### Crystals with the zinc-blende structure: maximum zone-centre phonon frequency without LO shift, longitudinal speed of sound, elastic constant C44 and lattice parameter a

The table below gives the maximum zone-centre phonon frequency without LO shift, longitudinal speed of sound, elastic constant C44 and lattice parameter a of 8 crystals with the zinc-blende structure, as calculated with Stillinger-Weber in LAMMPS 22 Jul 2025.

\begin{tabular}{lrrrr}
\hline
crystal & max. phonon at Γ, no LO shift (cm⁻¹) & longitudinal speed of sound (km/s) & C44 (GPa) & a (Å) \\
\hline
CdSe & 259.7 & 4.1 & 35.8 & 6.050 \\
HgSe & 216.3 & 3.0 & 22.8 & 6.084 \\
HgTe & 170.8 & 2.8 & 17.6 & 6.460 \\
CdS & 383.0 & 4.9 & 46.6 & 5.835 \\
ZnS & 473.4 & 5.1 & 23.8 & 5.406 \\
HgS & 349.1 & 3.6 & 29.4 & 5.858 \\
ZnSe & 337.8 & 4.3 & 30.2 & 5.669 \\
ZnTe & 279.6 & 3.7 & 22.8 & 6.101 \\
\hline
\end{tabular}

- The highest longitudinal speed of sound in the table belongs to ZnS (5.1 km/s). The lowest is that of HgTe (2.8 km/s).
- As a rule, the longitudinal speed of sound and the lattice parameter a move in opposite directions in this table, although individual crystals may depart from this.
- Compare CdSe and HgS: the longitudinal speed of sound is higher for CdSe (4.1 km/s against 3.6 km/s), whereas the lattice parameter a of CdSe is larger (6.050 Å against 5.858 Å). This does not follow the tendency.
- A mean longitudinal speed of sound of 3.1 km/s is found for the 3 crystals that contain mercury, and one of 4.4 km/s for all other crystals in the table.
- The series ZnS 5.1 km/s, ZnSe 4.3 km/s, ZnTe 3.7 km/s differs in one element only, taken successively down a group, and the longitudinal speed of sound diminishes with each step.